The values below are calculated, not measured. They give the maximum atomic spin moment and degree of spin polarisation near the Fermi level of 14 crystals that contain vanadium, from LDA runs in GPAW with local orbitals. The crystal structures were relaxed beforehand with rev-vdW-DF2. The mean atomic mass is not a calculated result. It follows from the formula.

| crystal | structure | max. spin moment of an atom (μB) | mean atomic mass (u) | degree of spin polarisation (%) |
|---|---|---|---|---|
| NbVSe2S2 | P3m1 | 0.597 | 61.0 | 2 |
| ZrVSe2S2 | P-3m1 | 0.950 | 60.7 | 38 |
| HfVSe2S2 | P3m1 | 1.067 | 75.2 | 68 |
| HfVTe2S2 | P2/m | 1.076 | 91.5 | 56 |
| VSn2S6 | P-3m1 | 1.102 | 53.4 | 86 |
| VSnSe2S2 | P3m1 | 1.102 | 65.3 | 79 |
| TiVPtSe6 | P3m1 | 1.169 | 85.3 | 44 |
| HfVPtSe6 | P3m1 | 1.266 | 99.8 | 66 |
| ZrVPtSe6 | P3m1 | 1.270 | 90.1 | 62 |
| VPtSnSe6 | P3m1 | 1.339 | 93.2 | 71 |
| LiVP2Se6 | C2 | 1.720 | 59.4 | 100 |
| VAgP2Se6 | C2 | 1.776 | 69.5 | 100 |
| VCuP2Se6 | C2 | 1.802 | 65.0 | 97 |
| VGe2SbTe5 | P3m1 | 1.986 | 106.2 | 93 |

The series TiVPtSe6 44 %, ZrVPtSe6 62 %, HfVPtSe6 66 % replaces one element by heavier members of its group. The degree of spin polarisation near the Fermi level rises each time. In most cases, a crystal with a higher degree of spin polarisation near the Fermi level also has a larger maximum atomic spin moment. This is a tendency, not a law. TiVPtSe6 and HfVSe2S2 are a counterexample. With 68 % against 44 %, HfVSe2S2 has the higher degree of spin polarisation near the Fermi level. But its maximum atomic spin moment is smaller: 1.067 μB, against 1.169 μB for TiVPtSe6. Split the table in two. The 3 crystals that contain phosphorus have a mean degree of spin polarisation near the Fermi level of 99 %. The remaining ones average 60 %.